**A look at volume per atom, elastic constant C33 and formation energy in crystals of space group P4/mbm**

What follows are the calculated volume per atom, elastic constant C33 and formation energy of 10 crystals of space group P4/mbm. The method was PET-OMat-S, and the program was UPET.

| crystal | volume per atom (Å³) | C33 (GPa) | formation energy (eV/atom) |
|---|---|---|---|
| Ga2Mo3 | 15.4 | 279 | 0.07 |
| Ga5Mo2 | 16.3 | 245 | -0.09 |
| Ti2IrSi2 | 14.8 | 232 | -0.91 |
| Ti2PtSi2 | 14.9 | 204 | -0.90 |
| Lu2AgGe2 | 20.7 | 162 | -0.66 |
| Sc2Pd2Pb | 19.9 | 139 | -0.77 |
| Pr2SnPb2 | 31.5 | 90 | -0.52 |
| La2Ni2Sn | 22.5 | 87 | -0.54 |
| Li2Sc2Sn | 20.2 | 64 | -0.19 |
| Ge2Sn3 | 24.7 | 59 | 0.16 |

- The volume per atom and the elastic constant C33 mostly pull in opposite directions. A larger volume per atom usually comes with a lower elastic constant C33.
- The tendency does not hold for Ga2Mo3 and Ti2IrSi2. Of the two, Ga2Mo3 has the larger volume per atom, at 15.4 Å³ compared with 14.8 Å³. But its elastic constant C33 of 279 GPa is higher than the 232 GPa of Ti2IrSi2.
- The volume per atom is largest for Pr2SnPb2 (31.5 Å³) and smallest for Ti2IrSi2 (14.8 Å³).